# Data on crystals of space group P-62m that contain silicon: volume per atom and lattice parameter c

Listed here are 11 crystals of space group P-62m that contain silicon with their volume per atom and lattice parameter c. All values were calculated with r2SCAN in the unnamed code.

```
crystal,volume per atom (Å³),c (Å)
TiNbSi,15.839,3.5604
HfTiSi,17.108,3.6507
W6Si2Ge,14.851,3.1379
ZrRuSi,15.864,3.6951
YAgSi,19.991,4.1939
NiPdSi,12.436,3.4863
Si,13.968,2.7068
Ti3Mo3SiGe2,15.406,3.2726
ScPdSi,16.349,3.9343
Mo6Si2Ge,14.811,3.1694
Ni2Si,10.717,2.7536
```

There is a tendency for the volume per atom to be larger where the lattice parameter c is larger. Compared with W6Si2Ge, NiPdSi has the larger lattice parameter c (3.4863 Å against 3.1379 Å), but its volume per atom, 12.436 Å³, is smaller than the 14.851 Å³ of W6Si2Ge. The lattice parameter c ranges from 2.7068 Å for Si to 4.1939 Å for YAgSi.